# Films that contain carbon: density of states near the Fermi level and work function

For 7 films that contain carbon, we calculated density of states near the Fermi level and work function with WC in SIESTA. The results are in the table. The relaxed structures come from r2SCAN.

\begin{tabular}{lrrrr}
\hline
crystal & crystal structure & film & DOS within 0.2 eV of the Fermi level (states/eV per atom) & work function (eV) \\
\hline
Y2C(10-11) & R-3m & 12.2 Å & 1.02 & 1.726 \\
Ta3CN2(010) & Amm2 & 4.5 Å & 1.00 & 4.342 \\
Nb2Cr2CN(110) & P4mm & 8.6 Å & 0.62 & 4.002 \\
TiMoC2(11-20) & R-3m & 6.1 Å & 0.52 & 3.975 \\
TaNbC2(11-20) & R-3m & 7.9 Å & 0.47 & 3.714 \\
LiC6(10-10) & P6/mmm & 7.5 Å & 0.30 & 5.507 \\
HfTaNbC3(010) & Imm2 & 6.7 Å & 0.26 & 3.276 \\
\hline
\end{tabular}

In density of states near the Fermi level, HfTaNbC3(010) sits at the bottom with 0.26 states/eV per atom. Y2C(10-11) sits at the top with 1.02 states/eV per atom. In this set, the work function does not follow the density of states near the Fermi level in any clear way. For the 3 crystals that contain niobium, the density of states near the Fermi level averages 0.45 states/eV per atom. The remaining crystals average 0.71 states/eV per atom.